The densities of states near the Fermi level shown for these 9 crystals that contain gallium come from PBEsol calculations run in FLEUR MaX-R8.1. Before these calculations, the structures had been relaxed with r2SCAN. The mean atomic mass is not a calculated result but follows from the formula.

| crystal | DOS within 0.2 eV of the Fermi level (states/eV per atom) | mean atomic mass (u) |
|---|---|---|
| GaSb (R-3m) | 0.048 | 96 |
| Ga4FeIr3 (Im-3m) | 0.229 | 114 |
| Sc2GaP3 (P-6m2) | 0.238 | 42 |
| GaAu (Pnma) | 0.240 | 133 |
| Mg2GaTl (F-43m) | 0.386 | 81 |
| GaIn3 (Cmmm) | 0.406 | 104 |
| ScGa3 (Cu3Au type) | 0.440 | 64 |
| Ga4NiIr3 (Im-3m) | 0.562 | 114 |
| VGa (P4/mmm) | 0.722 | 60 |

The mean atomic mass does not follow the density of states near the Fermi level in any clear way here. The density of states near the Fermi level hardly separates Sc2GaP3 from GaAu (0.238 states/eV per atom against 0.240 states/eV per atom), while the mean atomic mass does (42 u against 133 u). The highest density of states near the Fermi level is found for VGa and the lowest for GaSb, with 0.722 states/eV per atom and 0.048 states/eV per atom.